Density of states near the Fermi level and work function for a set of films with (100) faces

Below are calculated values of density of states near the Fermi level and work function for 17 films with (100) faces. The calculations used r2SCAN in VASP. The geometries used here come from an earlier relaxation with PBEsol.

| crystal | crystal structure | film | DOS within 0.2 eV of the Fermi level (states/eV per atom) | work function (eV) |
|---|---|---|---|---|
| TiNbCu2(100) | P2/m | 4.8 Å | 1.235 | 4.04 |
| WMo2(100) | Fmmm | 7.8 Å | 1.083 | 4.05 |
| TiCd(100) | P4/nmm | 8.6 Å | 0.949 | 3.85 |
| TlNi2S2(100) | I4/mmm | 5.6 Å | 0.829 | 4.68 |
| HfTiSiC(100) | Pmn2_1 | 6.1 Å | 0.790 | 3.20 |
| TaVN(100) | P4/nmm | 4.6 Å | 0.781 | 3.91 |
| Sc2Ni2Sn(100) | P4/mbm | 3.5 Å | 0.687 | 3.21 |
| TiAl2(100) | Cmmm | 7.8 Å | 0.667 | 4.27 |
| Hf2In4Tl(100) | – | 10 Å, Tl at the surface | 0.649 | 3.81 |
| Ru3SbP2(100) | – | 8 Å, Sb at the surface | 0.635 | 4.44 |
| Zr2Ti2NbN5(100) | C2/m | 4.5 Å | 0.581 | 3.61 |
| Al5Ni2(100) | C2/m | 4.4 Å | 0.538 | 4.41 |
| TiO(100) | C2/m | 16.7 Å | 0.499 | 3.24 |
| HfTiSi2(100) | Pmn2_1 | 9.2 Å | 0.415 | 3.70 |
| NiSi(100) | Pmmn | 10.4 Å | 0.364 | 4.74 |
| Be3Ni(100) | I4/mmm | 4.7 Å | 0.354 | 4.66 |
| HfH2(100) | I4/mmm | 5.2 Å | 0.304 | 2.65 |

The density of states near the Fermi level is highest for TiNbCu2(100), with 1.235 states/eV per atom. It is lowest for HfH2(100), with 0.304 states/eV per atom. These data show no clear trend of density of states near the Fermi level with work function.